Below are the Fermi velocity and lattice parameter a of 14 crystals of the WC type, each calculated with PBEsol using GPAW 26.7.0.

```
crystal  mean Fermi velocity (×10⁵ m/s)  a (Å)
AlHg                              12.99   3.21
CdHg                              12.26   3.34
GaP                               10.73   3.59
LiC                                9.28   2.30
IrMo                               5.84   2.75
OsMo                               4.96   2.75
NiMo                               4.45   2.66
HfAl                               3.81   3.02
VS                                 3.57   3.12
CrN                                3.46   2.65
HfCu                               3.25   3.01
YNb                                2.87   3.15
TiN                                2.76   2.87
TiCo                               2.19   2.81
```

I find the largest lattice parameter a for GaP (3.59 Å) and the smallest for LiC (2.30 Å). In this table, the Fermi velocity and the lattice parameter a show no clear relation. For the 3 entries that contain molybdenum, the mean lattice parameter a comes to 2.72 Å. For the others it is 3.01 Å.